# Table of minimum direct gap and electron affinity for films with (111) faces

Listed below are the minimum direct gap and electron affinity of 12 films with (111) faces. All values were calculated with PBE in ABINIT.

```
crystal        crystal structure                     film  minimum direct gap (eV)  electron affinity (eV)
Rb2S(111)                      –   9 Å, Rb at the surface                    1.867                   1.186
Cs2SnCl6(111)              Fm-3m                   12.4 Å                    2.698                   4.154
RbKS(111)                      –    9 Å, K at the surface                    2.037                   1.433
SrH2(111)               fluorite                   13.5 Å                    2.863                   2.640
RbNaS(111)                     –   9 Å, Na at the surface                    1.838                   2.513
CsRbS(111)                     –   9 Å, Cs at the surface                    1.758                   0.981
Rb2SnBr6(111)              Fm-3m                   12.7 Å                    1.468                   4.919
PbF2(111)               fluorite                   10.4 Å                    4.330                   2.470
Sr3Cl2F4(111)                  –  10 Å, Cl at the surface                    5.389                   3.202
Sr3H2F4(111)                   –   10 Å, H at the surface                    4.790                   1.207
SrF2(111)                      –   10 Å, F at the surface                    6.404                   1.385
Si(111)                  diamond          9.4 Å, H-capped                    1.747                   3.694
```

No clear relation between electron affinity and minimum direct gap appears in these data.